### Calculated electron affinity, minimum direct gap and ionisation energy for films that contain bromine

All values in the table come from WC calculations in SIESTA 5.4.2, and they cover the electron affinity, minimum direct gap and ionisation energy of 6 films that contain bromine. All structures had been relaxed beforehand with PBEsol.

| crystal | crystal structure | film | electron affinity (eV) | minimum direct gap (eV) | ionisation energy (eV) |
|---|---|---|---|---|---|
| Na3LiAgBr2Cl3(100) | Imm2 | 7.9 Å | 2.7 | 2.744 | 5.3 |
| SiGe2Br(001) | – | 10 Å, H-capped, Br at the surface | 4.4 | 0.671 | 5.1 |
| CdSbS2Br(010) | C2/m | 5.9 Å | 4.7 | 1.015 | 5.7 |
| Mg3Br4F2(100) | I4/mmm | 3.9 Å | 3.9 | 2.775 | 6.6 |
| GaAgAsBr(010) | Cc | 4.2 Å | 3.4 | 2.232 | 5.6 |
| CsSrBr3(001) | Pnma | 12.1 Å | 2.0 | 4.276 | 6.2 |

In terms of minimum direct gap, the range runs from 0.671 eV for SiGe2Br(001) up to 4.276 eV for CsSrBr3(001). On the whole, the electron affinity falls as the minimum direct gap rises in this table. Compare CdSbS2Br(010) with SiGe2Br(001). The minimum direct gap of CdSbS2Br(010) is larger (1.015 eV against 0.671 eV), and still its electron affinity of 4.7 eV is larger than that of SiGe2Br(001), which is 4.4 eV. Na3LiAgBr2Cl3(100) and Mg3Br4F2(100) have nearly the same minimum direct gap (2.744 eV and 2.775 eV), but clearly different values of the electron affinity: 2.7 eV against 3.9 eV.